### The surface energy, work function and mean nearest-neighbour distance of films that contain palladium

For 6 films that contain palladium, the surface energy, work function and mean nearest-neighbour distance were calculated with PBEsol using the unnamed code, and the results are gathered in the following table.

| crystal | crystal structure | film | surface energy (J/m²) | work function (eV) | mean nearest-neighbour distance (Å) |
|---|---|---|---|---|---|
| Co4Pd3(100) | C2/m | 15.6 Å | 2.28 | 4.77 | 2.462 |
| Ni2Pd4Si3(010) | Amm2 | 5.3 Å | 2.15 | 4.80 | 2.322 |
| PdPtSiGe(010) | Pmc2_1 | 6.1 Å | 1.75 | 4.35 | 2.420 |
| Pd4Mo(10-11) | R-3m | 4.7 Å | 2.06 | 4.94 | 2.584 |
| BaPdSiGe2(100) | I4mm | 6.8 Å | 0.89 | 3.69 | 2.652 |
| AgPd3(100) | I4/mmm | 5.8 Å | 1.72 | 5.06 | 2.722 |

In most cases, a crystal whose mean nearest-neighbour distance is larger than that of another has the lower surface energy of the two, though some pairs depart from this pattern. An exception can be seen in Co4Pd3(100) compared with Ni2Pd4Si3(010), since Co4Pd3(100) has a larger mean nearest-neighbour distance (2.462 Å as opposed to 2.322 Å) but a higher surface energy (2.28 J/m² as opposed to 2.15 J/m²). Averaging the surface energy separately gives 1.60 J/m² for the 3 crystals that contain silicon and 2.02 J/m² for the rest of the table. Of all the crystals listed, Co4Pd3(100) shows the highest surface energy (2.28 J/m²), while the lowest surface energy belongs to BaPdSiGe2(100) (0.89 J/m²).